In the table below, 16 films that contain arsenic are listed together with their electron affinity, band gap and ionisation energy, which were calculated with PBEsol using VASP. All calculations were performed on structures previously relaxed with PBE.

\begin{tabular}{lrrrrr}
\hline
crystal & crystal structure & film & electron affinity (eV) & band gap (eV) & ionisation energy (eV) \\
\hline
NaMgAs(001) & P4/nmm & 14.4 Å & 2.063 & 0.969 & 3.03 \\
LiBeAs(100) & P4/nmm & 9.4 Å & 3.213 & 1.050 & 4.26 \\
BaCd2As2(10-11) & P-3m1 & 10.6 Å & 3.252 & 0.531 & 3.78 \\
Na2LiGaAs2(110) & Cmce & 13.9 Å & 3.479 & 0.677 & 4.16 \\
GaInSbAs(11-20) & P3m1 & 4.4 Å & 3.721 & 1.528 & 5.25 \\
Al3AsP2(100) & I-4m2 & 3.9 Å & 3.804 & 2.005 & 5.81 \\
Ga3SbAs2(11-20) & P3m1 & 8.4 Å & 4.002 & 0.820 & 4.82 \\
AlIn4Sb3As2(11-20) & R3m & 9.0 Å & 4.045 & 0.745 & 4.79 \\
AlGaSbAs(11-20) & P3m1 & 8.4 Å & 4.058 & 0.997 & 5.05 \\
AlGa2SbAs2(100) & I-4m2 & 8.4 Å & 4.058 & 0.753 & 4.81 \\
GaInAs2(11-20) & R3m & 8.4 Å & 4.082 & 0.899 & 4.98 \\
AlIn4As5(010) & Cm & 8.6 Å & 4.107 & 0.928 & 5.04 \\
AlGa2In3As3P3(10-10) & P31m & 6.2 Å & 4.481 & 0.870 & 5.35 \\
Al4SbAsP2(010) & Cm & 10.1 Å & 4.606 & 0.648 & 5.25 \\
ZnSiAsP(11-20) & R3m & 7.8 Å & 4.848 & 0.146 & 4.99 \\
Cd2As2O7(110) & C2/m & 11.1 Å & 5.584 & 1.745 & 7.33 \\
\hline
\end{tabular}

- Cd2As2O7(110) is found to have the highest ionisation energy in the table (7.33 eV), while NaMgAs(001) has the lowest (3.03 eV).
- Crystals with a larger electron affinity mostly have a higher ionisation energy as well.
- ZnSiAsP(11-20) and Al3AsP2(100) run against this tendency. Although ZnSiAsP(11-20) has the larger electron affinity (4.848 eV, compared with 3.804 eV for Al3AsP2(100)), its ionisation energy of 4.99 eV is lower than the 5.81 eV of Al3AsP2(100).
- Similarly, the tendency is not reproduced in the comparison of AlGa2SbAs2(100) with GaInSbAs(11-20). Of the two, AlGa2SbAs2(100) has the larger electron affinity (4.058 eV, compared with 3.721 eV for GaInSbAs(11-20)), while its ionisation energy (4.81 eV) is lower than that of GaInSbAs(11-20) (5.25 eV).